**Data for crystals of space group Cm: calculated bulk modulus, maximum zone-centre phonon frequency without LO shift and volume per atom**

This table collects calculated bulk modulus, maximum zone-centre phonon frequency without LO shift and volume per atom for 16 crystals of space group Cm. The method throughout is PBEsol, and the program is VASP 6.6.1.

| crystal | bulk modulus (GPa) | max. phonon at Γ, no LO shift (cm⁻¹) | volume per atom (Å³) |
|---|---|---|---|
| Sc3AlInN5 | 213 | 597.8 | 10.9 |
| GeSnS2 | 49 | 235.2 | 21.4 |
| Al2GaAs2P | 76 | 414.6 | 22.0 |
| Ga4InAs2P3 | 74 | 365.5 | 22.1 |
| Al6As5P | 75 | 404.6 | 22.5 |
| AlGa2SbP2 | 72 | 424.1 | 22.7 |
| Ga5SbAs4 | 65 | 260.5 | 23.8 |
| Zn3CdSe4 | 60 | 215.7 | 23.8 |
| GaIn2As2P | 63 | 339.5 | 25.3 |
| Al2Ga3Sb3As2 | 59 | 338.1 | 26.3 |
| Ga2In2SbAs3 | 56 | 245.9 | 26.8 |
| Ga5Sb4As | 54 | 244.3 | 27.3 |
| Ga4InSb4P | 54 | 330.9 | 27.8 |
| In4SbAsP2 | 56 | 302.8 | 28.3 |
| Na2CdSnSe3S | 29 | 319.6 | 29.2 |
| Cd4Te2SeS | 47 | 261.6 | 30.2 |

Broadly, the volume per atom moves against the bulk modulus: a higher bulk modulus mostly goes with a smaller volume per atom. Compare GaIn2As2P with GeSnS2: the bulk modulus of GaIn2As2P is higher (63 GPa against 49 GPa), while its volume per atom is larger (25.3 Å³ against 21.4 Å³). This runs against the tendency. The 5 crystals that contain aluminium have a mean bulk modulus of 99 GPa. For the others the mean is 55 GPa. Among these crystals the bulk modulus is highest for Sc3AlInN5 and lowest for Na2CdSnSe3S, with values of 213 GPa and 29 GPa.